I calculated the minimum direct gaps for 10 crystals of space group P3m1 with RPBE, using VASP 6.6.1, and put the results in the table below. The atomic positions and cells were relaxed with PBE first, and the calculations here were run on those structures. Mean atomic mass is just worked out from the formula, so it isn't a computed result like the other columns.

```
crystal  minimum direct gap (eV)  mean atomic mass (u)
SiGe                         0.6                 50.36
Cd2TeSe                      0.3                107.85
GaAlN2                       2.6                 31.18
AlGa2N3                      2.2                 34.74
GeSnC2                       1.3                 53.84
AlInAsP                      0.9                 61.92
Si3Ge5                       0.4                 55.93
InAlN2                       0.6                 42.45
MgZnSeS                      2.1                 50.18
Zn2SeS                       1.5                 60.45
```

The minimum direct gap ranges from 0.3 eV for Cd2TeSe up to 2.6 eV for GaAlN2. The minimum direct gap and the mean atomic mass tend to move in opposite directions here. Where the minimum direct gap is larger, the mean atomic mass is usually lower. It doesn't hold for Zn2SeS and InAlN2. With 1.5 eV against 0.6 eV, Zn2SeS has the larger minimum direct gap of the two, yet its mean atomic mass (60.45 u) is higher than that of InAlN2 (42.45 u). AlInAsP also goes against the trend when compared with Si3Ge5. Its minimum direct gap is larger at 0.9 eV against 0.4 eV, while its mean atomic mass is higher at 61.92 u against 55.93 u. Split the table by whether the crystals contain nitrogen: the 3 that do average 1.8 eV in minimum direct gap, the others 1.0 eV.